# Films that contain iron: work function and net spin moment per atom

Here we collect 11 films that contain iron and list their work function and net spin moment per atom. All values were calculated with PBEsol, using SIESTA. Keep in mind that the structures were not relaxed with the same method: the relaxation was done with PBE.

```
crystal	crystal structure	film	work function (eV)	net moment per atom (μB)
FeCoB2(010)	Pmc2_1	11.8 Å	4.52	0.433
Fe3Re(0001)	P6_3/mmc	4.0 Å	4.90	0.596
AlFe(110)	CsCl type	10.2 Å	4.46	0.654
MnGaFePt(110)	F-43m	8.5 Å	4.59	1.505
FeNi(101)	P4/mmm	12.3 Å	4.82	1.676
FeCo2(0001)	CdI2 type	18.5 Å	4.83	1.981
Fe3Co2Ni(110)	P4/mmm	4.1 Å	4.66	2.137
MnFe6(100)	C2/m	13.3 Å	3.93	2.186
Fe3Pt(111)	–	9 Å, Fe at the surface	4.78	2.223
FeCo(010)	P2_1/m	12.0 Å	4.68	2.247
Fe4Ni(010)	Fmmm	4.0 Å	4.54	2.342
```

In this table there is no clear relation between work function and net spin moment per atom. Of all the crystals listed, Fe4Ni(010) has the largest net spin moment per atom (2.342 μB) and FeCoB2(010) the smallest (0.433 μB).